### Table of net spin moments per atom for crystals that contain cobalt

Here we list 9 crystals that contain cobalt together with their net spin moments per atom. The values are results of PBE calculations that we run in VASP. We take the structures from an earlier relaxation with PBEsol. The column for mean atomic mass comes from the formula alone.

```json
[
  {"crystal": "CoW15 (Pm-3m)", "net moment per atom (μB)": 0.1, "mean atomic mass (u)": 176},
  {"crystal": "CoNiPt6 (P4/mmm)", "net moment per atom (μB)": 0.0, "mean atomic mass (u)": 161},
  {"crystal": "Co2RhW (P4/mmm)", "net moment per atom (μB)": 0.2, "mean atomic mass (u)": 101},
  {"crystal": "Co9CuAg2 (Pm)", "net moment per atom (μB)": 1.2, "mean atomic mass (u)": 67},
  {"crystal": "Co5PdSiGe2 (Amm2)", "net moment per atom (μB)": 0.5, "mean atomic mass (u)": 64},
  {"crystal": "Fe4Co3Pd (P4/mmm)", "net moment per atom (μB)": 2.1, "mean atomic mass (u)": 63},
  {"crystal": "Mn3In2Co3N2 (Pmmm)", "net moment per atom (μB)": 0.7, "mean atomic mass (u)": 60},
  {"crystal": "Fe7Co4Ni3 (P4/mmm)", "net moment per atom (μB)": 2.0, "mean atomic mass (u)": 57},
  {"crystal": "FeCo2Si (Heusler)", "net moment per atom (μB)": 1.3, "mean atomic mass (u)": 50}
]
```

At the top of the range for net spin moment per atom stands Fe4Co3Pd with 2.1 μB. At the bottom stands CoNiPt6 with 0.0 μB. As a rule, where the net spin moment per atom is larger, the mean atomic mass is lower. One departure is seen for Fe4Co3Pd, whose net spin moment per atom of 2.1 μB is larger than the 1.3 μB of FeCo2Si, while its mean atomic mass of 63 u is higher than the 50 u of FeCo2Si. On average, the net spin moment per atom comes to 1.8 μB for the 3 crystals that contain iron and to 0.5 μB for the rest.